The table lists volume per atom and density for 13 crystals of space group P4/mmm that contain nitrogen. All values were calculated at the PBE level with VASP.

\begin{tabular}{lrr}
\hline
crystal & volume per atom (Å³) & density (g/cm³) \\
\hline
SiB4N & 13.6 & 1.7 \\
C3N & 8.2 & 2.5 \\
SrHgN & 39.6 & 4.2 \\
In2SbN3 & 24.6 & 4.4 \\
ZrAl5N6 & 9.3 & 4.6 \\
Y2TaN3 & 21.4 & 5.2 \\
Y3AlN4 & 13.6 & 5.3 \\
V3AlN4 & 8.7 & 5.6 \\
AlIn2N3 & 14.5 & 5.7 \\
ZrTiN & 14.4 & 5.9 \\
SrRhN2 & 14.7 & 6.2 \\
YNbN2 & 12.4 & 7.0 \\
Ta5N & 26.0 & 9.8 \\
\hline
\end{tabular}

The values of density give no clear indication of volume per atom here. Relation used: density = mean atomic mass / volume per atom. For mass in u and volume in Å³, the factor 1.6605 converts the result to g/cm³. Density: maximum 9.8 g/cm³ for Ta5N, minimum 1.7 g/cm³ for SiB4N.